Crystals that contain germanium: Young's modulus and band gap

We ran r2SCAN calculations in the unnamed plane-wave code on 13 crystals that contain germanium, and what you see in the table are the resulting Young's modulus and band gap.

```json
[
  {"crystal": "GeO2 (P4_12_12)", "Young's modulus (GPa)": 54.5, "band gap (eV)": 4.20},
  {"crystal": "ZrGe2SnO8 (P-1)", "Young's modulus (GPa)": 335.2, "band gap (eV)": 3.37},
  {"crystal": "ZrMnIrGe (F-43m)", "Young's modulus (GPa)": 228.0, "band gap (eV)": 0.79},
  {"crystal": "Si5Ge (P3m1)", "Young's modulus (GPa)": 162.2, "band gap (eV)": 0.74},
  {"crystal": "Si3Ge (C2/m)", "Young's modulus (GPa)": 159.4, "band gap (eV)": 0.68},
  {"crystal": "Si7Ge (Pm)", "Young's modulus (GPa)": 161.8, "band gap (eV)": 0.51},
  {"crystal": "Si3Ge (Fmm2)", "Young's modulus (GPa)": 124.1, "band gap (eV)": 0.32},
  {"crystal": "GeSn (P2_1)", "Young's modulus (GPa)": 85.6, "band gap (eV)": 0.29},
  {"crystal": "NiGe2 (fluorite)", "Young's modulus (GPa)": 98.5, "band gap (eV)": 0.00},
  {"crystal": "VRuGe2 (Heusler)", "Young's modulus (GPa)": 46.2, "band gap (eV)": 0.00},
  {"crystal": "VMoGe4 (Cmme)", "Young's modulus (GPa)": 307.8, "band gap (eV)": 0.00},
  {"crystal": "TiWGe2 (P4mm)", "Young's modulus (GPa)": 231.5, "band gap (eV)": 0.00},
  {"crystal": "Mo3Ge (Pm-3n)", "Young's modulus (GPa)": 330.6, "band gap (eV)": 0.00}
]
```

The Young's modulus spans from 46.2 GPa for VRuGe2 up to 335.2 GPa for ZrGe2SnO8. Band gap and Young's modulus don't seem to be connected in any clear way for these crystals.